Table of electron affinity, surface energy, mean nearest-neighbour distance and minimum direct gap, calculated with PBE in SIESTA, covering 9 films with (10-10) faces.

| crystal | crystal structure | film | electron affinity (eV) | surface energy (J/m²) | mean nearest-neighbour distance (Å) | minimum direct gap (eV) |
|---|---|---|---|---|---|---|
| AlP(10-10) | wurtzite | 10.1 Å | 3.695 | 0.837 | 2.35 | 1.948 |
| MgTe(10-10) | wurtzite | 7.9 Å | 3.285 | 0.307 | 2.77 | 2.544 |
| YF3(10-10) | P-3m1 | 10.2 Å | 1.681 | 0.399 | 2.25 | 7.007 |
| ZnTe(10-10) | wurtzite | 7.5 Å | 3.509 | 0.224 | 2.64 | 1.841 |
| GaN(10-10) | wurtzite | 5.5 Å | 3.884 | 1.477 | 1.87 | 1.971 |
| CdS(10-10) | wurtzite | 3.6 Å | 3.474 | 0.317 | 2.49 | 2.207 |
| InP(10-10) | wurtzite | 10.9 Å | 3.990 | 0.544 | 2.56 | 1.049 |
| ZnO(10-10) | wurtzite | 14.2 Å | 4.607 | 1.093 | 1.96 | 1.066 |
| PbSnS2(10-10) | R-3m | 7.3 Å | 4.095 | 0.356 | 2.72 | 0.870 |

Most crystals with a higher surface energy have a smaller mean nearest-neighbour distance, but the trend is not strict. Compare AlP(10-10) with YF3(10-10): AlP(10-10) has the higher surface energy (0.837 J/m² against 0.399 J/m²) but the larger mean nearest-neighbour distance (2.35 Å against 2.25 Å). The largest mean nearest-neighbour distance in the table is that of MgTe(10-10) (2.77 Å), the smallest that of GaN(10-10) (1.87 Å).